**Minimum direct gap, mean nearest-neighbour distance and minimum optical phonon frequency for crystals of three elements**

Calculated values of minimum direct gap, mean nearest-neighbour distance and minimum optical phonon frequency for 19 crystals of three elements follow. Method: LDA. Program: GPAW 26.7.0. Unlike the other columns, the mean atomic mass comes from the formula alone.

```json
[
  {"crystal": "Si2N2O (Cmc2_1)", "mean atomic mass (u)": 20.04, "minimum direct gap (eV)": 4.99, "mean nearest-neighbour distance (Å)": 1.67, "min. optical phonon at Γ (cm⁻¹)": 181.28},
  {"crystal": "Si3SnO8 (Pmmm)", "mean atomic mass (u)": 27.58, "minimum direct gap (eV)": 3.43, "mean nearest-neighbour distance (Å)": 1.80, "min. optical phonon at Γ (cm⁻¹)": 133.86},
  {"crystal": "NaAlS2 (I4_1/amd)", "mean atomic mass (u)": 28.52, "minimum direct gap (eV)": 2.53, "mean nearest-neighbour distance (Å)": 2.35, "min. optical phonon at Γ (cm⁻¹)": -172.38},
  {"crystal": "KScO2 (R-3m)", "mean atomic mass (u)": 29.01, "minimum direct gap (eV)": 4.03, "mean nearest-neighbour distance (Å)": 2.25, "min. optical phonon at Γ (cm⁻¹)": 135.27},
  {"crystal": "ZnBeS2 (P-4m2)", "mean atomic mass (u)": 34.63, "minimum direct gap (eV)": 2.95, "mean nearest-neighbour distance (Å)": 2.15, "min. optical phonon at Γ (cm⁻¹)": 148.65},
  {"crystal": "ZrGeO4 (I-4m2)", "mean atomic mass (u)": 37.98, "minimum direct gap (eV)": 3.52, "mean nearest-neighbour distance (Å)": 1.92, "min. optical phonon at Γ (cm⁻¹)": 165.60},
  {"crystal": "Al3InP4 (P-43m)", "mean atomic mass (u)": 39.96, "minimum direct gap (eV)": 1.61, "mean nearest-neighbour distance (Å)": 2.38, "min. optical phonon at Γ (cm⁻¹)": 92.97},
  {"crystal": "Al4As3P (P-43m)", "mean atomic mass (u)": 45.46, "minimum direct gap (eV)": 1.21, "mean nearest-neighbour distance (Å)": 2.40, "min. optical phonon at Γ (cm⁻¹)": 95.98},
  {"crystal": "ScInN2 (P3m1)", "mean atomic mass (u)": 46.95, "minimum direct gap (eV)": 1.60, "mean nearest-neighbour distance (Å)": 2.09, "min. optical phonon at Γ (cm⁻¹)": 124.38},
  {"crystal": "ScTaO4 (I-4m2)", "mean atomic mass (u)": 48.32, "minimum direct gap (eV)": 2.98, "mean nearest-neighbour distance (Å)": 1.97, "min. optical phonon at Γ (cm⁻¹)": 110.98},
  {"crystal": "ScInS3 (P6_3/mmc)", "mean atomic mass (u)": 51.19, "minimum direct gap (eV)": 1.05, "mean nearest-neighbour distance (Å)": 2.50, "min. optical phonon at Γ (cm⁻¹)": 42.07},
  {"crystal": "CsCaCl3 (cubic perovskite)", "mean atomic mass (u)": 55.87, "minimum direct gap (eV)": 5.46, "mean nearest-neighbour distance (Å)": 2.84, "min. optical phonon at Γ (cm⁻¹)": 49.98},
  {"crystal": "GaAlAs2 (P3m1)", "mean atomic mass (u)": 61.64, "minimum direct gap (eV)": 0.74, "mean nearest-neighbour distance (Å)": 2.44, "min. optical phonon at Γ (cm⁻¹)": 60.88},
  {"crystal": "CsNa2As (Heusler)", "mean atomic mass (u)": 63.45, "minimum direct gap (eV)": 0.68, "mean nearest-neighbour distance (Å)": 3.26, "min. optical phonon at Γ (cm⁻¹)": 66.04},
  {"crystal": "NbAg3S4 (P-43m)", "mean atomic mass (u)": 68.09, "minimum direct gap (eV)": 1.98, "mean nearest-neighbour distance (Å)": 2.38, "min. optical phonon at Γ (cm⁻¹)": 52.51},
  {"crystal": "CaTlCl3 (cubic perovskite)", "mean atomic mass (u)": 70.16, "minimum direct gap (eV)": 4.03, "mean nearest-neighbour distance (Å)": 2.80, "min. optical phonon at Γ (cm⁻¹)": -53.36},
  {"crystal": "LiAgTe (half-Heusler)", "mean atomic mass (u)": 80.80, "minimum direct gap (eV)": 0.32, "mean nearest-neighbour distance (Å)": 2.74, "min. optical phonon at Γ (cm⁻¹)": 129.90},
  {"crystal": "Zn3Te2Se (P3m1)", "mean atomic mass (u)": 88.39, "minimum direct gap (eV)": 0.59, "mean nearest-neighbour distance (Å)": 2.50, "min. optical phonon at Γ (cm⁻¹)": 39.64},
  {"crystal": "MgPbSe2 (R3m)", "mean atomic mass (u)": 97.36, "minimum direct gap (eV)": 1.50, "mean nearest-neighbour distance (Å)": 2.63, "min. optical phonon at Γ (cm⁻¹)": 16.48}
]
```

As a rule, the minimum optical phonon frequency is lower where the mean nearest-neighbour distance is larger. CsNa2As is an exception: its mean nearest-neighbour distance is larger than that of NaAlS2 (3.26 Å against 2.35 Å), yet its minimum optical phonon frequency is higher (66.04 cm⁻¹ against −172.38 cm⁻¹). For NaAlS2 the mean nearest-neighbour distance is 2.35 Å and the minimum optical phonon frequency is −172.38 cm⁻¹. For Al3InP4 they are 2.38 Å and 92.97 cm⁻¹, so only the minimum optical phonon frequency differs clearly.

Phonon frequencies listed as negative are imaginary. A structure with such a mode is not stable in the form given.